All values in the table were calculated with revTPSS using VASP. They cover the minimum direct gap and volume per atom of 13 crystals that contain titanium.

| crystal | structure | minimum direct gap (eV) | volume per atom (Å³) |
|---|---|---|---|
| TiO2 | Pnma | 3.3 | 17.079 |
| BaTiO3 | Amm2 | 2.0 | 12.854 |
| TiC | zinc blende | 0.4 | 13.143 |
| Sr2HfTiO6 | P4/mmm | 2.2 | 13.098 |
| ZrHf2TiO8 | I-42m | 3.6 | 10.936 |
| TiO2 | I4_1/amd | 2.5 | 11.653 |
| CaTiO3 | cubic perovskite | 2.4 | 11.663 |
| SrTiO3 | cubic perovskite | 2.3 | 12.136 |
| BaTiO3 | cubic perovskite | 2.0 | 12.953 |
| SrTiO3 | I4/mcm | 2.0 | 12.109 |
| Ba2ZrTiO6 | Fm-3m | 2.4 | 13.917 |
| TiO2 | P4_2/mnm | 1.9 | 10.618 |
| HfTiO4 | R-3m | 1.9 | 10.057 |

The largest volume per atom belongs to TiO2 (Pnma) and the smallest volume per atom to HfTiO4. Minimum direct gap and volume per atom show no consistent trend with respect to each other here. Within one group, the volume per atom rises with each heavier member of the series CaTiO3 11.663 Å³, SrTiO3 (cubic perovskite) 12.136 Å³, BaTiO3 (cubic perovskite) 12.953 Å³.